Calculated maximum atomic spin moment, volume per atom and density are given for 12 crystals that contain titanium, using PBE as implemented in Quantum ESPRESSO 7.5.

```
crystal,max. spin moment of an atom (μB),volume per atom (Å³),density (g/cm³)
TiAlCoPt (Pmmm),0.9,14.064,9.7
TiTaO4 (Cmmm),0.4,11.395,7.1
La2TiBiO6 (P4/mmm),0.2,15.082,6.9
TiIn3O6 (R3),0.2,12.722,6.4
TiVW2O10 (Pmm2),0.4,12.282,6.1
Ti8BiO7 (Cmmm),0.2,12.581,5.8
Ti2CrN3 (I4/mmm),2.0,9.349,5.6
Ti7Al4Cu3 (P4mm),0.3,15.398,4.9
Ti2NbVO8 (Cmm2),1.2,10.922,4.7
Ca2TiMnO6 (P4/mmm),2.3,11.162,4.1
TiVO4 (Pmn2_1),0.7,11.450,3.9
CaTi4O8 (R-3m),0.4,13.265,3.5
```

A larger volume per atom mostly goes with a smaller maximum atomic spin moment, though not in every case. For TiAlCoPt and TiTaO4, the trend is reversed: 14.064 Å³ against 11.395 Å³ in volume per atom, but 0.9 μB against 0.4 μB in maximum atomic spin moment, so the maximum atomic spin moment of TiAlCoPt is larger. Ti7Al4Cu3 and TiIn3O6 also deviate from this trend. Although Ti7Al4Cu3 has the larger volume per atom (15.398 Å³ against 12.722 Å³ for TiIn3O6), its maximum atomic spin moment is larger, at 0.3 μB compared with 0.2 μB.

These results do not establish that every crystal listed can be made, and some are known only from calculations.